Computed bulk modulus and maximum zone-centre phonon frequency without LO shift for crystals of space group Pm-3m that contain carbon

The table below gives the bulk modulus and maximum zone-centre phonon frequency without LO shift of 12 crystals of space group Pm-3m that contain carbon. All values were obtained from PBEsol calculations carried out in VASP.

| crystal | bulk modulus (GPa) | max. phonon at Γ, no LO shift (cm⁻¹) |
|---|---|---|
| Ta3VC4 | 337.0 | 665 |
| Ti3VC4 | 280.6 | 622 |
| Hf3TiC4 | 254.3 | 607 |
| InFe3C | 230.7 | 603 |
| Hf3NbC4 | 273.1 | 597 |
| Mg3GaC | 68.4 | 566 |
| CdNi3C | 210.7 | 553 |
| Sc4CN3 | 199.2 | 536 |
| Y3SnC | 88.5 | 427 |
| Ca3SeC | 49.6 | 380 |
| Ca3TeC | 48.6 | 356 |
| Y3AlC | 83.1 | 313 |

Values of the bulk modulus range from 48.6 GPa for Ca3TeC to 337.0 GPa for Ta3VC4. In general, the bulk modulus tends to be higher where the maximum zone-centre phonon frequency without LO shift is higher. This tendency is not without exceptions. Mg3GaC has a higher maximum zone-centre phonon frequency without LO shift than Sc4CN3 (566 cm⁻¹ against 536 cm⁻¹), yet its bulk modulus is lower (68.4 GPa against 199.2 GPa). Ca3SeC also departs from the trend when compared with Y3AlC, as it combines a higher maximum zone-centre phonon frequency without LO shift (380 cm⁻¹ versus 313 cm⁻¹) with a lower bulk modulus (49.6 GPa versus 83.1 GPa).